Debye temperature and elastic constant C44 of crystals of four elements

This page collects calculated Debye temperature and elastic constant C44 for 8 crystals of four elements. The calculations used MACE-MPA-0 in MACE.

| crystal | elastic Debye temperature (K) | C44 (GPa) |
|---|---|---|
| GeSnTeSe (R3m) | 167 | 16 |
| Zn4TeSe2S (P3m1) | 246 | 19 |
| ZrVMoN3 (I4mm) | 510 | 36 |
| AlGaIn6N8 (P3m1) | 420 | 56 |
| LaYSc2O6 (P-3m1) | 493 | 79 |
| Hf2Nb2MoC5 (R-3m) | 613 | 206 |
| AlGa2Sb2As (P3m1) | 257 | 23 |
| LaHf2AgO6 (P4/mmm) | 417 | 64 |

The Debye temperature ranges from 167 K for GeSnTeSe to 613 K for Hf2Nb2MoC5. Where the elastic constant C44 is higher, the Debye temperature is usually higher too. LaHf2AgO6 and ZrVMoN3 go against this tendency. LaHf2AgO6 has the higher elastic constant C44 (64 GPa against 36 GPa), but its Debye temperature is lower (417 K against 510 K).

These results say nothing about whether each crystal can actually be made. Some are known only from calculations.